### Crystals that contain molybdenum: density and volume per atom

The density and volume per atom shown here for 10 crystals that contain molybdenum are calculated values. VASP was used, with PBE as the method. The mean atomic mass column is obtained from the formula alone, not from the calculations.

```
crystal	mean atomic mass (u)	density (g/cm³)	volume per atom (Å³)
YMo3 (P6_3/mmc)	94	7.58	20.6
CuMoH6 (P-6m2)	21	4.08	8.4
SrMo2Ge2 (P4mm)	85	5.11	27.6
WMo3 (Cu3Au type)	118	12.04	16.3
BeMo (P6_3mc)	52	7.10	12.3
TiMo3Si8 (P4/mmm)	47	5.65	13.7
ZnMo3 (Cu3Au type)	88	9.61	15.3
MgMoH4 (P4/mmm)	21	4.49	7.7
Cu5Mo (P4/nmm)	69	9.03	12.7
Sc3Mo (Cu3Au type)	58	4.57	21.0
```

For SrMo2Ge2, a volume per atom of 27.6 Å³ is calculated, which is the largest in the table. The smallest volume per atom is that of MgMoH4, 7.7 Å³. Crystals with a larger volume per atom tend to have a higher mean atomic mass as well. An exception is found for SrMo2Ge2 and WMo3: the volume per atom of SrMo2Ge2 is larger (27.6 Å³ against 16.3 Å³), yet its mean atomic mass is lower (85 u against 118 u).